We calculated the substitution energy and maximum gap near the Fermi level of 12 indium-doped crystals that contain oxygen. The method was PBEsol, and the program was the unnamed code. The results are in the table.

```
crystal     crystal structure                      defect  substitution energy (eV)  max. gap near the Fermi level (eV)
LaAlO3                   R-3c  In-doped, cell of 40 atoms                       5.2                                4.22
SrZrO3                   Pnma  In-doped, cell of 40 atoms                       7.8                                3.76
CaSO4                    Cmcm  In-doped, cell of 48 atoms                       6.2                                3.41
CaSc2O4                  Cmcm  In-doped, cell of 42 atoms                       5.2                                2.74
Ti4Bi2O11                C2/m  In-doped, cell of 34 atoms                       6.8                                2.50
MgZnGeSnO6                 R3  In-doped, cell of 40 atoms                       1.2                                2.06
Mg3Zn2O5               I4/mmm  In-doped, cell of 50 atoms                       4.5                                1.73
Mg3ZnO4                 Pm-3m  In-doped, cell of 32 atoms                       4.9                                1.66
ZnGeO3                   Pnma  In-doped, cell of 40 atoms                       2.5                                1.65
MgZnO2                 P4/mmm  In-doped, cell of 32 atoms                       4.4                                1.21
GeSn3O8                  C2/m  In-doped, cell of 48 atoms                       2.2                                1.00
SnSeO4                   Pnma  In-doped, cell of 24 atoms                       1.1                                0.87
```

Substitution energy and maximum gap near the Fermi level tended to rise together. A higher substitution energy usually came with a larger maximum gap near the Fermi level. The tendency failed for In-doped MgZnO2 and In-doped MgZnGeSnO6. In-doped MgZnO2 had a higher substitution energy (4.4 eV against 1.2 eV). But its maximum gap near the Fermi level of 1.21 eV was smaller than the 2.06 eV of In-doped MgZnGeSnO6.

We treated neutral defects only. The energies refer to exchange of atoms with the pure elements.